For 12 crystals that contain silicon, the effective hole mass and refractive index were calculated with PBEsol. The calculations were done in VASP. The table shows the results.

<table>
<tr><th>crystal</th><th>hole mass (mₑ)</th><th>long-wavelength refractive index</th></tr>
<tr><td>Si7GeC8 (F-43m)</td><td>0.512</td><td>2.69</td></tr>
<tr><td>TiSi5N8 (F-43m)</td><td>0.828</td><td>2.57</td></tr>
<tr><td>Si5PbN8 (F-43m)</td><td>0.985</td><td>2.52</td></tr>
<tr><td>Ti2SiSnO8 (I-4m2)</td><td>1.389</td><td>2.51</td></tr>
<tr><td>Si3Ge2SnN8 (Pm)</td><td>1.323</td><td>2.22</td></tr>
<tr><td>YTaSiGeO8 (I-4)</td><td>1.530</td><td>2.18</td></tr>
<tr><td>Na2CdSiS4 (I-42m)</td><td>1.261</td><td>2.09</td></tr>
<tr><td>SiGeSn2O8 (Pm)</td><td>1.510</td><td>2.08</td></tr>
<tr><td>SiGe2SnO8 (Pmmm)</td><td>1.430</td><td>2.07</td></tr>
<tr><td>SiGe2SnO8 (P-1)</td><td>1.319</td><td>2.06</td></tr>
<tr><td>SiGeSn2O8 (I-4m2)</td><td>2.728</td><td>2.05</td></tr>
<tr><td>La2SiGeO7 (Cm)</td><td>1.504</td><td>1.86</td></tr>
</table>

Crystals with a larger effective hole mass tend to have a lower refractive index. This is a general trend and not a strict rule. Comparing YTaSiGeO8 and SiGe2SnO8 (P-1) shows an exception. The effective hole mass is larger for YTaSiGeO8 (1.530 mₑ) than for SiGe2SnO8 (P-1) (1.319 mₑ). The refractive index, however, is higher for YTaSiGeO8 (2.18) than for SiGe2SnO8 (P-1) (2.06). Ti2SiSnO8 and Na2CdSiS4 also do not follow the tendency. Of the two, Ti2SiSnO8 has the larger effective hole mass, 1.389 mₑ compared with 1.261 mₑ. Its refractive index, however, is higher. It is 2.51 for Ti2SiSnO8 and 2.09 for Na2CdSiS4.